### Calculated ionisation energy and band gap for single layers

Here we list ionisation energy and band gap for 9 single layers. The calculations used r2SCAN and were run in VASP. The structures used here come from an earlier relaxation with r2SCAN+rVV10.

| crystal | ionisation energy (eV) | band gap (eV) |
|---|---|---|
| Sc2CCl2 | 6.132 | 1.2 |
| Hg2MoO4 | 7.301 | 2.7 |
| SnSb2Te4 | 4.918 | 0.8 |
| PbSb2Te4 | 5.212 | 1.0 |
| Sb4Te3Se3 | 5.129 | 0.4 |
| CrClO | 6.469 | 1.6 |
| MoTe4Br | 5.284 | 1.3 |
| CrCl3 | 7.423 | 2.5 |
| Hf2TiS6 | 6.515 | 1.1 |

CrCl3 has the highest ionisation energy in the table, 7.423 eV. SnSb2Te4 has the lowest ionisation energy, 4.918 eV. Crystals with a larger band gap mostly have a higher ionisation energy as well. There are exceptions. The trend does not hold for MoTe4Br and Hf2TiS6. Band gap: 1.3 eV for MoTe4Br, 1.1 eV for Hf2TiS6. Ionisation energy: 5.284 eV for MoTe4Br, 6.515 eV for Hf2TiS6. So MoTe4Br has the larger band gap, but its ionisation energy is lower. Of the crystals listed, 4 contain tellurium. On average their ionisation energy is 5.136 eV. The other crystals average 6.768 eV.